# Calculated bulk modulus, lattice parameter a, density and longitudinal speed of sound of crystals of space group Im-3m

The following table summarizes the bulk modulus, lattice parameter a, density and longitudinal speed of sound of 13 crystals of space group Im-3m, as calculated with UPET at the PET-MAD-S 1.6 level.

| crystal | bulk modulus (GPa) | a (Å) | density (g/cm³) | longitudinal speed of sound (km/s) |
|---|---|---|---|---|
| Cs3RbI4 | 12.17 | 9.124 | 4.336 | 2.30 |
| Cs3RbAu4 | 12.50 | 8.433 | 7.045 | 1.81 |
| CsRb3Au4 | 13.51 | 8.246 | 6.973 | 1.87 |
| Cs3RbBr4 | 13.82 | 8.573 | 4.236 | 2.51 |
| Cs3RbCl4 | 17.18 | 8.202 | 3.768 | 3.00 |
| Mg3ScAg4 | 70.10 | 6.684 | 6.111 | 4.24 |
| Mg4Ag3Au | 73.11 | 6.570 | 7.233 | 3.98 |
| Th4As3P | 85.34 | 7.236 | 10.376 | 3.15 |
| AlGa3F12 | 128.32 | 7.440 | 3.743 | 7.60 |
| Ta7Nb | 131.52 | 6.624 | 15.534 | 3.34 |
| Al4RhRu3 | 200.13 | 5.963 | 8.053 | 6.62 |
| Al4CoRu3 | 205.04 | 5.902 | 7.593 | 6.95 |
| V3W5 | 213.64 | 6.213 | 14.845 | 4.77 |

On the whole, crystals with a higher bulk modulus are found to have a higher longitudinal speed of sound. Contrary to this tendency, V3W5 has a higher bulk modulus than AlGa3F12 (213.64 GPa against 128.32 GPa), while its longitudinal speed of sound is lower (4.77 km/s against 7.60 km/s). Another deviation is observed for Th4As3P, whose bulk modulus is higher than that of Mg3ScAg4 (85.34 GPa versus 70.10 GPa). Nevertheless, the longitudinal speed of sound obtained for Th4As3P, 3.15 km/s, is lower than the 4.24 km/s found for Mg3ScAg4. For Cs3RbCl4 3.00 km/s, Cs3RbBr4 2.51 km/s, Cs3RbI4 2.30 km/s, where one element is replaced by the next heavier member of its group, the longitudinal speed of sound becomes smaller at each step. The longitudinal speed of sound ranges from 1.81 km/s for Cs3RbAu4 to 7.60 km/s for AlGa3F12.